Calculated lattice parameter c and mean nearest-neighbour distance for crystals of the WC type

Here are 16 crystals of the WC type, and for each one we've got the lattice parameter c and mean nearest-neighbour distance, computed with WC using SIESTA.

```
crystal   c (Å)  mean nearest-neighbour distance (Å)
SiC      2.5670                                 2.10
BP       2.6537                                 2.18
VC       2.6631                                 2.10
NbN      2.8682                                 2.22
HfN      2.8821                                 2.29
WN       2.8887                                 2.19
YN       3.0262                                 2.44
MoP      3.1855                                 2.45
FeNi     4.0772                                 2.48
NiCu     4.0936                                 2.47
LiPd     4.1475                                 2.61
CoCu     4.1750                                 2.46
LiPt     4.2139                                 2.63
NiMo     4.2492                                 2.62
CuPt     4.3153                                 2.66
AgAu     4.7460                                 2.89
```

In most cases, a crystal with a larger mean nearest-neighbour distance also has a larger lattice parameter c. It doesn't hold for FeNi compared with CoCu. Its mean nearest-neighbour distance is larger (2.48 Å against 2.46 Å), yet its lattice parameter c, at 4.0772 Å, is smaller than that of CoCu, at 4.1750 Å.